## Comparison of mean nearest-neighbour distance and surface energy across films that contain antimony

The table below lists the mean nearest-neighbour distance and surface energy of 12 films that contain antimony, all calculated with PET-OMat-S in UPET 0.3.1.

\begin{tabular}{lrrrr}
\hline
crystal & crystal structure & film & mean nearest-neighbour distance (Å) & surface energy (J/m²) \\
\hline
FeSb2(010) & Pnnm & 12.9 Å & 2.567 & 0.88 \\
LaGaSb2(110) & C222\_1 & 4.3 Å & 2.811 & 0.68 \\
Ba2SrPt3Sb3(10-10) & R32 & 9.1 Å & 2.820 & 0.58 \\
Ga3SbAsP(11-20) & P3m1 & 6.1 Å & 2.460 & 0.51 \\
Al2SbAs(11-20) & R3m & 4.2 Å & 2.482 & 0.47 \\
GaAlSb2(11-20) & P3m1 & 11.0 Å & 2.675 & 0.44 \\
Ga3Sb2P(010) & Imm2 & 12.7 Å & 2.489 & 0.44 \\
Sr4BiSb(100) & I4mm & 7.5 Å & 3.398 & 0.41 \\
AlBSbN(11-20) & R3m & 6.8 Å & 1.785 & 0.40 \\
Ga4InSb2As3(010) & Imm2 & 4.3 Å & 2.516 & 0.38 \\
CaZn2Sb2(11-20) & P-3m1 & 4.4 Å & 2.762 & 0.37 \\
MgSb2(010) & P2\_1/m & 10.1 Å & 2.880 & 0.32 \\
\hline
\end{tabular}

The surface energy is highest for FeSb2(010) and lowest for MgSb2(010), at 0.88 J/m² and 0.32 J/m² respectively. Knowing the mean nearest-neighbour distance of a crystal in this table tells one little about its surface energy. LaGaSb2(110) and CaZn2Sb2(11-20) have almost the same mean nearest-neighbour distance (2.811 Å and 2.762 Å), but their surface energy differs clearly: 0.68 J/m² against 0.37 J/m².